For this report, 17 crystals that contain oxygen were studied. Their extinction coefficient at 193 nm and median optical transition energy, as calculated with r2SCAN (shifted to the G0W0@HSE06 gap) in VASP, are shown in the table. The mean atomic mass does not come from the calculations, since it is fixed by the chemical formula.

| crystal | structure | extinction coefficient at 193 nm | mean atomic mass (u) | median optical transition energy (eV) |
|---|---|---|---|---|
| GeCO4 | I-4 | 0.000 | 24.77 | 16.1 |
| SiGeO4 | I-4 | 0.000 | 27.45 | 16.3 |
| TiGeO4 | I-4 | 0.000 | 30.75 | 12.2 |
| YAlO3 | cubic perovskite | 0.007 | 32.78 | 11.4 |
| GeSnO4 | I-4 | 0.013 | 42.56 | 13.1 |
| TiSnO3 | P4mm | 0.963 | 42.91 | 8.1 |
| ZrGe2SnO6 | P4/mmm | 1.803 | 45.12 | 5.5 |
| Sr2ZrSnO6 | P4/mmm | 0.127 | 48.12 | 11.3 |
| Ti2SnPbO6 | I4mm | 1.038 | 51.76 | 7.8 |
| PbTiO3 | P4mm | 1.421 | 60.61 | 8.1 |
| LaSO | Cmce | 0.873 | 62.32 | 9.1 |
| Ba2BiSbO6 | R-3 | 1.065 | 70.14 | 9.3 |
| TaAlPb2O6 | P4/mmm | 1.598 | 71.83 | 8.0 |
| ZrSnPb2O6 | P4/mmm | 1.297 | 72.03 | 7.3 |
| Ba2TaBiO6 | C2/m | 1.256 | 76.06 | 8.4 |
| LaSeO | Cmce | 1.060 | 77.96 | 7.4 |
| HfSnPb2O6 | P4/mmm | 1.379 | 80.76 | 7.6 |

The median optical transition energy and the extinction coefficient at 193 nm tend to move in opposite directions, so a higher median optical transition energy usually comes with a lower extinction coefficient at 193 nm. PbTiO3 departs from this tendency: its median optical transition energy is higher than that of LaSeO (8.1 eV against 7.4 eV), yet its extinction coefficient at 193 nm is higher (1.421 against 1.060). The mean extinction coefficient at 193 nm is 1.347 for the 5 crystals that contain lead and 0.597 for the others.

Calculations of this kind say nothing about whether all of these crystals can be made, and a few of them are known only on paper.